Computed ionisation energy, minimum direct gap and electron affinity of sheets that contain oxygen

Below are the ionisation energy, minimum direct gap and electron affinity of 7 sheets that contain oxygen, all calculated with r2SCAN using VASP. The geometries come from a prior relaxation carried out with r2SCAN+D3(BJ).

```
crystal	form	ionisation energy (eV)	minimum direct gap (eV)	electron affinity (eV)
AlClO	3 layers	8.222	7.1	1.373
SnO2	2 layers	8.689	3.3	5.688
BiBrO	3 layers	7.430	2.9	4.808
PbO	3 layers	4.901	2.9	2.270
ZnCdH4O4	single layer	4.308	2.8	1.459
PtO2	single layer	7.331	2.5	5.296
SnO	3 layers	4.388	2.2	3.755
```

The minimum direct gap and the ionisation energy tend to move together in this set: crystals with a larger minimum direct gap usually have a higher ionisation energy. Against this trend, AlClO has an ionisation energy of 8.222 eV, which is lower than the 8.689 eV of SnO2, although its minimum direct gap of 7.1 eV is larger than the 3.3 eV of SnO2. In this set, SnO2 has the highest ionisation energy and ZnCdH4O4 the lowest ionisation energy, with values of 8.689 eV and 4.308 eV.